## Distance to the site's neighbours and change in volume per atom across point defects in crystals that contain arsenic

Below are distance to the site's neighbours and change in volume per atom of 9 point defects in crystals that contain arsenic. The values come from PBEsol calculations run in the unnamed code.

| crystal | crystal structure | defect | mean distance to neighbours (Å) | change in volume (%) |
|---|---|---|---|---|
| InAs | zinc blende | 6.25% B | 2.1501 | -4.3 |
| RbCd4As3 | R-3m | Si-doped, cell of 32 atoms | 2.7883 | -0.9 |
| Al5GaAs2P4 | P3m1 | 20% Zn | 2.4223 | -0.8 |
| Ti4As3 | I-43d | Mn-doped, cell of 28 atoms | 2.6740 | -0.5 |
| Al2Ga4SbAs5 | Pm | Bi-doped, cell of 48 atoms | 2.6538 | 0.6 |
| GaAs | wurtzite | Bi-doped, cell of 48 atoms | 2.6471 | 1.4 |
| Ga3InAs4 | P-43m | Sn-doped, cell of 32 atoms | 2.6537 | 2.5 |
| Ga2AsN | P3m1 | O-doped, cell of 32 atoms | 2.2544 | 2.7 |
| ZrNi4As2 | P4_2/mnm | 12.5% Al | 2.4977 | 2.7 |

The table gives no clear connection between change in volume per atom and distance to the site's neighbours. Mean change in volume per atom: 1.3 % for the 5 crystals that contain gallium, -0.7 % for the rest.